Density of states near the Fermi level, distance to the site's neighbours and change in volume per atom, calculated for point defects in crystals that contain gold

Calculated values of density of states near the Fermi level, distance to the site's neighbours and change in volume per atom are given for 14 point defects in crystals that contain gold. The calculations used PBEsol in the unnamed code.

| crystal | crystal structure | defect | DOS within 0.4 eV of the Fermi level (states/eV per atom) | mean distance to neighbours (Å) | change in volume (%) |
|---|---|---|---|---|---|
| Zn5Au | P-62m | 3.33% Al | 0.22 | 2.7450 | 1.068 |
| Al4CuAu | Cmme | 3.12% Cd | 0.35 | 2.9971 | 0.687 |
| Ag3Au | I4/mmm | Hg-doped, cell of 32 atoms | 0.27 | 2.8980 | 0.577 |
| AuSn | NiAs type | 6.25% Y | 0.36 | 2.9334 | 0.543 |
| CuAu | P4/mmm | Cd-doped, cell of 32 atoms | 0.29 | 2.7519 | 0.397 |
| Ta3Au | Pm-3n | Ag-doped, cell of 32 atoms | 1.11 | 2.8911 | 0.008 |
| CuAu5Sn6 | C2/m | Ag-doped, cell of 36 atoms | 0.40 | 2.8202 | 0.008 |
| NbAu2 | P6/mmm | Ta-doped, cell of 27 atoms | 0.36 | 2.9597 | -0.011 |
| AuSn4 | C2/c | Sb-doped, cell of 30 atoms | 0.42 | 2.9701 | -0.046 |
| FeAu7 | I4/mmm | Cu-doped, cell of 32 atoms | 0.60 | 2.8600 | -0.185 |
| TiAu2 | I4/mmm | Pd-doped, cell of 27 atoms | 0.68 | 2.7728 | -0.593 |
| AuSnSb | P2_13 | Se-doped, cell of 24 atoms | 0.37 | 2.7256 | -0.682 |
| MnAlFeAu | F-43m | Co-doped, cell of 32 atoms | 0.61 | 2.4471 | -2.411 |
| In2AuSn2 | C222 | 25% As | 0.41 | 2.7824 | -2.614 |

As a tendency, a higher density of states near the Fermi level goes with a smaller change in volume per atom. Compare Ag-doped Ta3Au with Se-doped AuSnSb: the density of states near the Fermi level is 1.11 states/eV per atom against 0.37 states/eV per atom, so higher for Ag-doped Ta3Au, while the change in volume per atom of Ag-doped Ta3Au is larger, 0.008 % against -0.682 %. The density of states near the Fermi level is almost equal for Cu-doped FeAu7 and Co-doped MnAlFeAu, at 0.60 states/eV per atom and 0.61 states/eV per atom, yet their change in volume per atom differs clearly, -0.185 % against -2.411 %.